### Maximum atomic spin moment and formation energy of crystals of space group P3m1 that contain copper: calculated values

The table lists the maximum atomic spin moment and formation energy of 7 crystals of space group P3m1 that contain copper, which I calculated with PBE in VASP. The mean atomic mass requires no calculation beyond the formula itself.

| crystal | max. spin moment of an atom (μB) | mean atomic mass (u) | formation energy (eV/atom) |
|---|---|---|---|
| CoCuAu | 1.74 | 106.48 | 0.22 |
| CoNiCu | 1.67 | 60.39 | 0.06 |
| Zn2CdCuO4 | 0.33 | 46.34 | -1.02 |
| MgCu2O3 | 0.26 | 33.23 | -1.15 |
| Zn3CuO4 | 0.25 | 40.46 | -1.16 |
| MgCd2Cu3O6 | 0.18 | 44.65 | -0.94 |
| Al6CoCu3 | 0.00 | 41.15 | -0.30 |

The maximum atomic spin moment ranges from 0.00 μB for Al6CoCu3 to 1.74 μB for CoCuAu. In general, where the mean atomic mass is higher, the maximum atomic spin moment tends to be larger too. Compared with MgCu2O3, MgCd2Cu3O6 has a higher mean atomic mass (44.65 u against 33.23 u) and still a maximum atomic spin moment that is smaller (0.18 μB against 0.26 μB). The mean maximum atomic spin moment is 0.26 μB for the 4 crystals that contain oxygen and 1.14 μB for the remaining ones.